For 11 point defects in crystals that contain nitrogen, the table gives the distance to the site's neighbours and change in volume per atom. The values come from calculations with PET-MAD-S 1.6, carried out in UPET.

```
crystal     crystal structure                      defect  mean distance to neighbours (Å)  change in volume (%)
Sc2AlN3                I4/mmm                    16.7% Se                             2.73                35.495
HfTi2N3                 P-3m1                    8.33% Se                             2.45                 6.168
MoN                  P6_3/mmc   S-doped, cell of 32 atoms                             2.34                 3.133
Zr2HfTiN4                Pmm2                    12.5% Bi                             2.37                 2.338
Si2GeSn3N8                 Pm  Bi-doped, cell of 28 atoms                             2.08                 2.077
ZrWN2                     P-6                    16.7% Bi                             2.40                 1.680
WMo3N4                  P-6m2                     6.25% O                             2.26                 0.383
Zr3Hf2N5                 R-3m                       20% O                             2.34                 0.177
HfNbN2                  P-6m2                      25% Ta                             2.20                −0.175
GaIn6BN8                P-42m                    8.33% Sn                             2.07                −0.217
AlGaAsN                  P3m1   P-doped, cell of 36 atoms                             2.30                −0.741
```

Among these crystals, Sc2AlN3 with 16.7% Se reaches the largest distance to the site's neighbours. The crystal with the smallest distance to the site's neighbours is GaIn6BN8 with 8.33% Sn. On the whole, the crystals with the larger distance to the site's neighbours are also those with the larger change in volume per atom. Zr3Hf2N5 with 20% O and Bi-doped Si2GeSn3N8 form an exception. The distance to the site's neighbours of Zr3Hf2N5 with 20% O (2.34 Å) is larger than that of Bi-doped Si2GeSn3N8 (2.08 Å). Even so, the change in volume per atom of Zr3Hf2N5 with 20% O (0.177 %) is smaller than that of Bi-doped Si2GeSn3N8 (2.077 %).